We calculate Fermi velocity, density of states near the Fermi level and net spin moment per atom for 11 crystals that contain gold with LDA, using SIESTA 5.4.2, and list them below. A prior relaxation with PBE supplies the structures used here.

```
crystal            mean Fermi velocity (×10⁵ m/s)  DOS within 0.2 eV of the Fermi level (states/eV per atom)  net moment per atom (μB)
CoAgAu2 (Pmm2)                               2.57                                                       1.15                     0.437
MnFe2Au (Pmm2)                               2.57                                                       0.97                     2.179
MnAuIr2 (Pmm2)                               2.66                                                       1.00                     0.772
MnCo2Au (Pmm2)                               2.27                                                       0.94                     1.721
Ni2AuIr (Pmmm)                               1.88                                                       1.64                     0.000
Co2Au (I4/mmm)                               3.26                                                       0.92                     1.112
MnAlAu2 (Heusler)                            7.83                                                       0.41                     0.964
Ni2AgAu (C2/m)                               2.69                                                       1.22                     0.195
FeAu3 (C2/m)                                 3.53                                                       0.79                     0.778
MnNi2Au (Pmm2)                               2.30                                                       0.99                     1.159
Mn2Au (I4/mmm)                               3.65                                                       0.75                     2.295
```

At the top in density of states near the Fermi level stands Ni2AuIr with 1.64 states/eV per atom, at the bottom MnAlAu2 with 0.41 states/eV per atom. Across the table, densities of states near the Fermi level and Fermi velocities mostly move in opposite directions. Compare Ni2AgAu with MnCo2Au: the density of states near the Fermi level of Ni2AgAu is higher at 1.22 states/eV per atom (against 0.94 states/eV per atom), but its Fermi velocity of 2.69 ×10⁵ m/s is higher than the 2.27 ×10⁵ m/s of MnCo2Au. Of the crystals listed, 3 contain nickel. Their mean density of states near the Fermi level is 1.28 states/eV per atom, that of the others 0.87 states/eV per atom.